Mean nearest-neighbour distance and density for a set of crystals that contain tantalum

The table lists mean nearest-neighbour distance and density for 7 crystals that contain tantalum, calculated with PBE in CP2K 2026.2. The column for mean atomic mass is computed from the formula alone. Measured densities are usually slightly higher than those from PBE, because PBE gives slightly larger volumes.

```
crystal,structure,mean nearest-neighbour distance (Å),density (g/cm³),mean atomic mass (u)
TaWMo2Si4Ge4,Imm2,2.67,8.93,80.0
Ta5NbC6,Pmmm,2.23,13.29,89.1
Ta2VCN2,P3m1,2.17,12.11,75.5
TaVAl2O8,P2,1.86,5.82,34.5
Ta3Sb,Pm-3n,2.73,14.82,166.2
TaBC2,P3m1,1.85,8.64,53.9
Ta2CoCuSn2,P3m1,2.64,11.56,120.3
```

The largest mean nearest-neighbour distance in the table belongs to Ta3Sb (2.73 Å), the smallest to TaBC2 (1.85 Å). The data show a tendency for mean nearest-neighbour distance to increase with mean atomic mass: entries with a higher mean atomic mass mostly have a larger mean nearest-neighbour distance. Ta5NbC6 and TaWMo2Si4Ge4 do not follow this tendency. Ta5NbC6 has the higher mean atomic mass (89.1 u against 80.0 u), but its mean nearest-neighbour distance is smaller (2.23 Å against 2.67 Å).